The table below lists the surface energy and mean nearest-neighbour distance of 16 films with (10-10) faces, all calculated with SevenNet-0 in SevenNet.

| crystal | crystal structure | film | surface energy (J/m²) | mean nearest-neighbour distance (Å) |
|---|---|---|---|---|
| Ta2NbC3(10-10) | P-3m1 | 5.4 Å | 3.169 | 2.0808 |
| Co(10-10) | hcp | 8.5 Å | 2.045 | 2.4627 |
| AlCo(10-10) | R-3m | 5.5 Å | 1.931 | 2.4169 |
| Ta2NbN3(10-10) | P-62m | 18.0 Å | 1.921 | 2.0937 |
| NiCu(10-10) | R-3m | 5.1 Å | 1.694 | 2.4250 |
| Ti3Nb3Bi2(10-10) | R32 | 10.8 Å | 1.293 | 2.6997 |
| GaAgO2(10-10) | R-3m | 5.2 Å | 0.932 | 1.9237 |
| AgAu(10-10) | R-3m | 5.9 Å | 0.823 | 2.8224 |
| Li5Al4(10-10) | P-3m1 | 11.5 Å | 0.778 | 2.7042 |
| GaP(10-10) | wurtzite | 13.3 Å | 0.631 | 2.3505 |
| NaSrP(10-10) | P-62m | 13.3 Å | 0.534 | 2.9345 |
| PtBi(10-10) | NiAs type | 15.1 Å | 0.458 | 2.8257 |
| Zn2SeS(10-10) | P6_3mc | 3.4 Å | 0.247 | 2.3035 |
| V2Tl4O7(10-10) | P-3m1 | 5.3 Å | 0.182 | 1.9874 |
| NiS(10-10) | NiAs type | 11.9 Å | 0.138 | 2.2965 |
| AlInS3(10-10) | R-3 | 3.7 Å | 0.076 | 2.3389 |

Across these crystals, the mean nearest-neighbour distance and the surface energy do not appear to be related in any obvious way. Ta2NbC3(10-10) and Ta2NbN3(10-10) have almost the same mean nearest-neighbour distance (2.0808 Å and 2.0937 Å), but their surface energy differs clearly: 3.169 J/m² against 1.921 J/m². NaSrP(10-10) has the largest mean nearest-neighbour distance in the table, at 2.9345 Å, while GaAgO2(10-10) has the smallest mean nearest-neighbour distance, at 1.9237 Å.